# Minimum direct gaps of crystals that contain zinc

Listed here are 10 crystals that contain zinc with their minimum direct gaps, as calculated with mBJ in VASP. Before these calculations I relaxed the crystal structures with a different method, PBEsol. The column of mean atomic mass needs no calculation, since the formula fixes it.

| crystal | mean atomic mass (u) | minimum direct gap (eV) |
|---|---|---|
| ZnCdSnO4 (Imma) | 51.5 | 2.47 |
| MgZnIn4O8 (F-43m) | 48.4 | 3.71 |
| Zn5CdSe3S3 (Cm) | 64.4 | 2.95 |
| Mg5ZnO6 (Cmmm) | 23.6 | 6.06 |
| ZnPb3Se4 (R-3m) | 125.4 | 0.84 |
| Mg5ZnSe6 (Cmmm) | 55.1 | 1.92 |
| MgZnO2 (P-6m2) | 30.4 | 3.85 |
| Zn2CdO3 (I-4m2) | 48.5 | 1.83 |
| MgZnTe2 (P-4m2) | 86.2 | 2.69 |
| MgZnGe2O6 (R3) | 33.1 | 4.87 |

The largest minimum direct gap in the table belongs to Mg5ZnO6 (6.06 eV), the smallest to ZnPb3Se4 (0.84 eV). A higher mean atomic mass mostly goes with a smaller minimum direct gap in this table. Zn5CdSe3S3 has a higher mean atomic mass than Zn2CdO3 (64.4 u against 48.5 u), yet its minimum direct gap is larger: 2.95 eV against 1.83 eV. The 6 crystals that contain magnesium have a mean minimum direct gap of 3.85 eV. The others average 2.02 eV.